### Bulk modulus and shear modulus across a set of crystals that contain sulfur

Here are the bulk modulus and shear modulus I got for 16 crystals that contain sulfur. All values were calculated in VASP with PBEsol.

| crystal | structure | bulk modulus (GPa) | shear modulus (GPa) |
|---|---|---|---|
| PtS | rock salt | 178.81 | 35.53 |
| Zn4S3O | P-43m | 89.80 | 34.88 |
| Zn2SeS | Cm | 71.82 | 31.54 |
| CdSnS2 | P4/mmm | 70.29 | 30.90 |
| MgZnS2 | P3m1 | 66.86 | 23.25 |
| Zn4TeSeS2 | Pm | 65.49 | 29.29 |
| SnPb2Se2S | I4mm | 55.54 | 29.99 |
| Mg3HgSe2S2 | P3m1 | 52.95 | 15.72 |
| Cd4TeSeS2 | P-4m2 | 52.84 | 15.36 |
| Hg4Se3S | P3m1 | 52.67 | 14.16 |
| NbCu3Te2S2 | Cmm2 | 42.20 | 26.32 |
| NaLi5S3 | Imm2 | 38.29 | 23.95 |
| NaLiS | half-Heusler | 34.56 | 13.72 |
| SiGeS4 | I-4 | 24.14 | 16.72 |
| InPS4 | I-4 | 21.03 | 12.64 |
| Li2HSCl | Imma | 13.96 | 4.47 |

Crystals with a higher bulk modulus mostly had a higher shear modulus as well. Mg3HgSe2S2 and NbCu3Te2S2 did not fit this. The bulk modulus of Mg3HgSe2S2 was higher (52.95 GPa against 42.20 GPa), but its shear modulus was lower, 15.72 GPa against 26.32 GPa.

In terms of shear modulus, PtS was at the top with 35.53 GPa and Li2HSCl at the bottom with 4.47 GPa. The 3 crystals that contain lithium had a mean shear modulus of 14.05 GPa, against 24.33 GPa for the rest.